The table lists the calculated elastic constant C13 and effective electron mass of 9 crystals that contain oxygen, obtained with PBEsol in VASP.

| crystal | structure | C13 (GPa) | electron mass (mₑ) |
|---|---|---|---|
| Bi2SeO2 | I4/mmm | 48 | 0.16 |
| ZnCdSn2O6 | R3 | 92 | 0.17 |
| AlGaO3 | R-3 | 125 | 0.32 |
| LuYO3 | R32 | 100 | 0.43 |
| Ca2MgP2O8 | R-3m | 74 | 0.46 |
| Na2SnTeO6 | R-3 | 82 | 0.54 |
| Cu3AgO2 | R-3m | 85 | 0.79 |
| KLaHfO4 | P4/nmm | 76 | 1.10 |
| ScTaGe2O8 | I-4m2 | 143 | 1.25 |

In the table, the largest effective electron mass belongs to ScTaGe2O8 (1.25 mₑ) and the smallest effective electron mass to Bi2SeO2 (0.16 mₑ). Across the table, the effective electron mass gives no clear indication of the elastic constant C13.